I calculated the mean nearest-neighbour distance, work function and density of states near the Fermi level of 14 films with (111) faces with PBEsol, using VASP, and collected the results in the following table.

| crystal | crystal structure | film | mean nearest-neighbour distance (Å) | work function (eV) | DOS within 0.2 eV of the Fermi level (states/eV per atom) |
|---|---|---|---|---|---|
| Ag(111) | – | 9 Å, Ag at the surface | 2.85 | 4.6 | 0.305 |
| Ni3Sn(111) | Cu3Au type | 6.4 Å | 2.52 | 4.8 | 1.348 |
| NiAs2(111) | – | 10 Å, As at the surface | 2.47 | 4.8 | 0.433 |
| Ta(111) | bcc | 4.7 Å | 2.59 | 3.8 | 0.864 |
| V7W2(111) | – | 8 Å, W at the surface | 2.44 | 4.2 | 1.081 |
| Fe7Ru2(111) | – | 7 Å, Ru at the surface | 2.39 | 4.3 | 1.399 |
| W(111) | bcc | 5.5 Å | 2.54 | 4.3 | 0.823 |
| Co(111) | – | 8 Å, Co at the surface | 2.39 | 5.1 | 0.781 |
| Al2Au(111) | antifluorite | 6.9 Å | 2.57 | 4.5 | 0.614 |
| Zr(111) | fcc | 10.3 Å | 3.05 | 4.4 | 1.586 |
| In(111) | bcc | 10.7 Å | 3.08 | 3.8 | 0.521 |
| Mg3Cd(111) | – | 13 Å, Cd at the surface | 3.10 | 3.9 | 0.464 |
| Mg3Sc3Al2(111) | – | 10 Å, Mg at the surface | 3.01 | 4.0 | 1.010 |
| NiSi2(111) | – | 12 Å, Si at the surface | 2.31 | 4.6 | 0.304 |

Zr(111) had the highest density of states near the Fermi level of all the crystals, 1.586 states/eV per atom, whereas the density of states near the Fermi level of NiSi2(111) was the lowest, 0.304 states/eV per atom. The density of states near the Fermi level and the work function did not appear to be related in any clear way.